### How crystals of space group P4/mmm differ in density of states near the Fermi level, volume per atom and formation energy

For 10 crystals of space group P4/mmm, the density of states near the Fermi level, volume per atom and formation energy shown below come from calculations with r2SCAN, run in VASP. Unlike the other columns, the mean atomic mass needs no calculation, since the formula alone fixes it.

```
crystal    DOS within 0.2 eV of the Fermi level (states/eV per atom)  mean atomic mass (u)  volume per atom (Å³)  formation energy (eV/atom)
SrMn3O4                                                        0.248                 39.55                13.697                     −2.0600
BaGa2SnO6                                                      0.301                 49.15                11.617                     −1.7981
NaLaPb2O6                                                      0.187                 67.23                14.985                     −1.7411
Ti2NbRu3                                                       0.500                 81.97                14.875                     −0.6558
Cd4Te3Se                                                       0.329                113.93                27.044                     −0.4368
ZnSnS2                                                         0.200                 62.05                20.316                     −0.4068
FeNiSi4                                                        0.382                 37.81                12.739                     −0.2892
Fe4Co5Ni                                                       0.515                 57.67                11.251                     −0.1607
Hg2SeS                                                         0.421                128.05                22.478                     −0.0617
NiHg2                                                          0.530                153.29                19.566                      0.0840
```

As a rule, density of states near the Fermi level and formation energy rise together in this table. Not every pair fits. With a density of states near the Fermi level of 0.248 states/eV per atom, SrMn3O4 is ahead of NaLaPb2O6 at 0.187 states/eV per atom, but its formation energy of −2.0600 eV/atom is lower than the −1.7411 eV/atom of NaLaPb2O6. The 3 crystals that contain oxygen have a mean density of states near the Fermi level of 0.245 states/eV per atom, the others one of 0.411 states/eV per atom.